Exercise: band gap, ionisation energy and electron affinity for films that contain oxygen

The table lists the band gap, ionisation energy and electron affinity of 8 films that contain oxygen. All values were calculated with PBE+D3(BJ) in CP2K. The crystal structures were relaxed beforehand with PBEsol.

```json
[
  {"crystal": "La2SeO2(11-20)", "crystal structure": "P-3m1", "film": "6.1 Å", "band gap (eV)": 1.933, "ionisation energy (eV)": 3.825, "electron affinity (eV)": 1.892},
  {"crystal": "KSbO2(001)", "crystal structure": "C2/c", "film": "11.5 Å", "band gap (eV)": 1.847, "ionisation energy (eV)": 4.401, "electron affinity (eV)": 2.554},
  {"crystal": "Mg3ZnO4(110)", "crystal structure": "P4/mmm", "film": "8.5 Å", "band gap (eV)": 2.409, "ionisation energy (eV)": 4.836, "electron affinity (eV)": 2.428},
  {"crystal": "Ca2SnO4(010)", "crystal structure": "Pbam", "film": "4.8 Å", "band gap (eV)": 2.448, "ionisation energy (eV)": 4.851, "electron affinity (eV)": 2.403},
  {"crystal": "Bi2SeO2(100)", "crystal structure": "I4/mmm", "film": "3.9 Å", "band gap (eV)": 1.558, "ionisation energy (eV)": 4.947, "electron affinity (eV)": 3.390},
  {"crystal": "Ag2O(111)", "crystal structure": "Pn-3m", "film": "8.2 Å", "band gap (eV)": 0.542, "ionisation energy (eV)": 5.101, "electron affinity (eV)": 4.560},
  {"crystal": "MgZn2CdO4(010)", "crystal structure": "Cm", "film": "6.7 Å", "band gap (eV)": 1.491, "ionisation energy (eV)": 5.762, "electron affinity (eV)": 4.271},
  {"crystal": "GeSnO4(001)", "crystal structure": "P-42_1m", "film": "6.1 Å", "band gap (eV)": 1.372, "ionisation energy (eV)": 7.805, "electron affinity (eV)": 6.433}
]
```

Of all the crystals, Ca2SnO4(010) has the largest band gap. It is 2.448 eV. At the other end stands Ag2O(111), with 0.542 eV. Crystals with a larger band gap mostly have a smaller electron affinity. The trend has exceptions. One is Mg3ZnO4(110). Its band gap is 2.409 eV, above the 1.933 eV of La2SeO2(11-20). But its electron affinity, 2.428 eV, is larger than the 1.892 eV of La2SeO2(11-20).